We calculated the band gap, in-plane Young's modulus, electron affinity and ionisation energy of 9 single layers with PBEsol+D3 in SIESTA and give the results in the table.

```
crystal  band gap (eV)  in-plane Young's modulus (N/m)  electron affinity (eV)  ionisation energy (eV)
Bi2Se3            0.97                            65.4                     5.0                    6.00
CuCl              1.63                            16.0                     3.8                    5.40
GaTe              1.64                            60.8                     3.6                    5.29
CuBr              1.96                            20.3                     3.2                    5.11
GaSe              2.24                            71.9                     3.5                    5.78
GaS               2.58                            83.2                     3.6                    6.16
CdBr2             3.57                            30.4                     3.5                    7.09
CdF2              3.91                            45.1                     4.9                    8.81
CdCl2             4.21                            30.5                     3.7                    7.92
```

The largest band gap in the set belongs to CdCl2 at 4.21 eV, the smallest to Bi2Se3 at 0.97 eV. Sorting by ionisation energy roughly sorts by band gap as well, in the same direction. This does not hold for Bi2Se3 against CuBr. With 6.00 eV its ionisation energy is higher than the 5.11 eV of CuBr, but its band gap is smaller: 0.97 eV compared with 1.96 eV.